We consider 7 crystals of space group P3m1. Their lattice parameter a and shear modulus were calculated with SIESTA at the revPBE level and are listed below.

\begin{tabular}{lrr}
\hline
crystal & a (Å) & shear modulus (GPa) \\
\hline
MgCd3Te4 & 4.74 & 10 \\
MgCd3Se4 & 4.43 & 14 \\
Pb2SeS & 4.28 & 19 \\
Al3As2P & 4.03 & 43 \\
Al3P2N & 3.66 & 49 \\
YAlN2 & 3.51 & 44 \\
ZnSiN2 & 3.09 & 85 \\
\hline
\end{tabular}

The shear modulus ranges from 10 GPa for MgCd3Te4 to 85 GPa for ZnSiN2. On the whole, the crystals with the larger lattice parameter a are those with the lower shear modulus. Not every pair follows this pattern. For Al3P2N the lattice parameter a is 3.66 Å and for YAlN2 it is 3.51 Å, so Al3P2N has the larger lattice parameter a, yet the shear modulus of Al3P2N, 49 GPa, is higher than the 44 GPa of YAlN2. The 3 crystals that contain nitrogen have a mean shear modulus of 59 GPa, while the others have one of 22 GPa.